Table: minimum direct gap, ionisation energy and electron affinity of films with (100) faces that contain oxygen

For 9 films with (100) faces that contain oxygen, the minimum direct gap, ionisation energy and electron affinity were calculated with LAK using VASP 6.6.1. The results are tabulated below. Structures used here came from an earlier relaxation with r2SCAN.

| crystal | crystal structure | film | minimum direct gap (eV) | ionisation energy (eV) | electron affinity (eV) |
|---|---|---|---|---|---|
| MgBi2O6(100) | P4_2/mnm | 9.7 Å | 0.976 | 8.216 | 7.239 |
| GeO2(100) | rutile | 4.4 Å | 3.594 | 9.050 | 5.647 |
| SnSiO4(100) | P-42_1m | 4.5 Å | 3.602 | 8.403 | 4.800 |
| PbHBrO(100) | Pnma | 10.9 Å | 3.596 | 6.875 | 3.449 |
| SiO2(100) | rutile | 12.6 Å | 5.677 | 9.068 | 3.391 |
| ScTaO4(100) | I-4m2 | 3.9 Å | 5.290 | 7.686 | 2.844 |
| Li2GeO3(100) | Cmc2_1 | 14.5 Å | 4.637 | 6.571 | 1.948 |
| YClO(100) | P4/nmm | 9.7 Å | 5.208 | 6.252 | 1.466 |
| RbO(100) | Immm | 12.5 Å | 1.425 | 2.139 | 0.714 |

The table showed a tendency for the electron affinity to be larger in crystals whose ionisation energy was higher. SiO2(100) and MgBi2O6(100) were one exception. Although SiO2(100) had the higher ionisation energy (9.068 eV, against 8.216 eV for MgBi2O6(100)), its electron affinity of 3.391 eV was smaller than the 7.239 eV of MgBi2O6(100). The highest ionisation energy in the table was found for SiO2(100), at 9.068 eV. The lowest ionisation energy was that of RbO(100), at 2.139 eV.